# Computed volume per atom, elastic constant C12 and shear modulus of crystals that contain copper

Calculations with SevenNet-0 in SevenNet 0.13.0 supplied the volume per atom, elastic constant C12 and shear modulus of the 17 crystals that contain copper shown in the table. The mean atomic mass is determined by the formula and is independent of the calculations.

```
crystal       structure  volume per atom (Å³)  C12 (GPa)  shear modulus (GPa)  mean atomic mass (u)
AlCuO2              R3m                  11.3     101.14                 36.0                  30.6
Al3CuAg            P3m1                  16.6      90.20                  8.1                  50.5
NiCu2Ag            P4mm                  13.1     109.10                 30.1                  73.4
ScAlCu2O4          P312                  11.6      66.67                 53.0                  32.9
Zr6ZnCu            Pm-3                  20.7      75.48                 17.0                  84.5
Rb3CuO2            R-3c                  24.4      15.23                  5.1                  58.7
Fe2Co5Cu3          P3m1                  11.3      99.52                 40.6                  59.7
TiNbCu2            P4mm                  14.7     171.28                 27.5                  67.0
Mg2GaCuS4         I-42m                  21.0      51.42                 24.5                  38.8
InCu2BTe4           I-4                  26.4      44.85                 12.9                  95.4
Fe2Co3Cu2Pt7       P4mm                  13.7     139.84                 58.4                 127.2
Ba3Cu3SiGe2         R32                  26.6      30.22                 16.6                  86.2
CuIrO3             R-3c                  10.7     248.78                 36.2                  60.8
AlCoCu             P3m1                  12.3     113.76                 53.9                  49.8
Mn2NiCuSb2        P-4m2                  18.2      71.55                 20.8                  79.3
CuOsO3             R-3c                  10.7     208.02                 34.8                  60.4
MnAl4Cu            I422                  15.2      81.41                 21.1                  37.7
```

Of all entries, the highest elastic constant C12 belongs to CuIrO3 (248.78 GPa) and the lowest elastic constant C12 to Rb3CuO2 (15.23 GPa). A larger volume per atom tends to go with a lower elastic constant C12, although not in every case. One departure from the trend concerns TiNbCu2 and Fe2Co5Cu3. The volume per atom is 14.7 Å³ for TiNbCu2 and 11.3 Å³ for Fe2Co5Cu3, while the elastic constant C12 is 171.28 GPa and 99.52 GPa respectively, so the elastic constant C12 of TiNbCu2 is higher.